### Results for crystals of space group R-3m: shear modulus, elastic constant C11, elastic constant C44 and longitudinal speed of sound

Calculations with MACE-MPA-0 in MACE have given us the shear modulus, elastic constant C11, elastic constant C44 and longitudinal speed of sound of 13 crystals of space group R-3m, which are set out in the table below.

| crystal | shear modulus (GPa) | C11 (GPa) | C44 (GPa) | longitudinal speed of sound (km/s) |
|---|---|---|---|---|
| LuYCu6 | 28.6 | 150 | 29 | 3.9 |
| GaAuO2 | 48.4 | 181 | 32 | 4.5 |
| Hf2Ta3N5 | 75.5 | 419 | 126 | 5.4 |
| Ta2Al3Co | 102.9 | 310 | 104 | 5.8 |
| Y2In3N5 | 75.4 | 273 | 65 | 5.8 |
| Mg3ZnSn2O8 | 63.7 | 247 | 56 | 6.8 |
| ZrGeO4 | 71.2 | 302 | 167 | 7.1 |
| Zr4HfCN4 | 148.2 | 453 | 166 | 7.5 |
| Co4NiSi10 | 68.7 | 306 | 60 | 7.6 |
| YSc2GaN4 | 97.5 | 326 | 94 | 7.6 |
| Ti2Nb3N5 | 120.7 | 472 | 181 | 8.0 |
| Sc4GaN5 | 132.5 | 404 | 116 | 8.9 |
| Ti3NbC4 | 196.9 | 530 | 220 | 9.8 |

- The highest elastic constant C11 in the table belongs to Ti3NbC4 (530 GPa), and the lowest to LuYCu6 (150 GPa).
- The table suggests that a higher shear modulus goes, more often than not, with a higher elastic constant C11.
- The comparison between Ta2Al3Co and Hf2Ta3N5 runs the other way. Although the shear modulus of Ta2Al3Co is higher, at 102.9 GPa against 75.5 GPa, its elastic constant C11 is lower, at 310 GPa against 419 GPa.
- Taking the mean elastic constant C11 separately, we obtain 243 GPa for the 3 crystals that contain oxygen and 364 GPa for all others.